The table lists the density of states at the Fermi level and density of 6 crystals that contain palladium, calculated with PBE in VASP 6.6.1.

| crystal | structure | DOS at the Fermi level (states/eV per atom) | density (g/cm³) |
|---|---|---|---|
| Pd4C | Pm-3m | 0.841 | 10.4 |
| NiPd | R-3m | 1.677 | 10.3 |
| Pd2BiSb | P-6m2 | 0.479 | 10.2 |
| Pd2BiAs | P-6m2 | 0.451 | 10.0 |
| PdF2 | rutile | 0.771 | 5.7 |
| Li2AlPd | F-43m | 0.378 | 4.3 |

The table shows a tendency for the density to increase with the density of states at the Fermi level. NiPd breaks the pattern relative to Pd4C. Its density of states at the Fermi level is higher (1.677 states/eV per atom against 0.841 states/eV per atom), and still its density is lower (10.3 g/cm³ against 10.4 g/cm³). The density of states at the Fermi level ranges from 0.378 states/eV per atom for Li2AlPd to 1.677 states/eV per atom for NiPd.